Mean nearest-neighbour distances across a set of crystals that contain germanium

The table gives calculated values of the mean nearest-neighbour distances for 14 crystals that contain germanium. The calculations were done in UPET 0.3.1 with PET-OMat-S. The mean atomic mass is included for comparison. It is found from the formula rather than from the calculations.

| crystal | structure | mean atomic mass (u) | mean nearest-neighbour distance (Å) |
|---|---|---|---|
| Si4GeC3 | Pmm2 | 28 | 1.97 |
| Si5GeC2 | Cm | 30 | 1.92 |
| GeO2 | Pbcn | 35 | 1.90 |
| LiFe3Co3Si2Ge2 | R3m | 50 | 2.38 |
| MgCdGe2P4 | I-4 | 51 | 2.41 |
| MgGeAs2 | R-3m | 62 | 2.70 |
| VCo2Ge2 | I4/mmm | 63 | 2.40 |
| Co3Mo3SiGe2 | P-6 | 71 | 2.40 |
| GeSe2 | Fdd2 | 77 | 2.40 |
| NbGe | P2_13 | 83 | 2.62 |
| SiGe4Sn3 | P3m1 | 84 | 2.58 |
| La2Zn6GeSn2 | Amm2 | 89 | 2.72 |
| HfMnGe | P-62m | 102 | 2.58 |
| YTlGe | Cmcm | 122 | 3.02 |

The mean nearest-neighbour distance and the mean atomic mass seem to follow each other: in most cases, a crystal with a larger mean nearest-neighbour distance also has a higher mean atomic mass. MgGeAs2 and GeSe2 go against this tendency. MgGeAs2 has the larger mean nearest-neighbour distance of the two (2.70 Å against 2.40 Å), but its mean atomic mass (62 u) is lower than that of GeSe2 (77 u). Of the crystals in the table, YTlGe has the largest mean nearest-neighbour distance, at 3.02 Å, and GeO2 has the smallest mean nearest-neighbour distance, at 1.90 Å.